For 11 crystals that contain cobalt we have calculated the density of states near the Fermi level, net spin moment per atom, density and volume per atom with PBEsol, using VASP 6.6.1, and the results are collected in the following table.

```
crystal	structure	DOS within 0.2 eV of the Fermi level (states/eV per atom)	net moment per atom (μB)	density (g/cm³)	volume per atom (Å³)
CoNi	P4/nmm	1.27	1.10	9.429	10.4
MnFe5Co2Ni2	P4/mmm	1.23	1.88	8.641	10.9
VCo2Ge	Heusler	1.23	0.69	8.702	11.5
Fe2CoNi2	R3m	1.14	1.57	8.937	10.7
CoNi2Cu	I-4m2	1.08	0.69	9.386	10.6
Co4Ag	C2	1.02	1.29	9.694	11.8
Co5Re3	Pmm2	1.00	0.60	14.755	12.0
CoCuAu	P3m1	0.94	0.00	13.294	13.3
CoAs	wurtzite	0.91	0.14	7.797	14.3
Co5Cu	P-62m	0.75	1.33	9.450	10.5
LaCoSi	P4/nmm	0.51	0.10	6.545	19.1
```

The largest net spin moment per atom in the table belongs to MnFe5Co2Ni2 (1.88 μB), the smallest to CoCuAu (0.00 μB). On the whole, the volume per atom is smaller where the net spin moment per atom is larger. This is a tendency, not a strict law. MnFe5Co2Ni2 is an exception: its net spin moment per atom is larger than that of CoNi (1.88 μB against 1.10 μB), yet its volume per atom is larger, 10.9 Å³ against 10.4 Å³.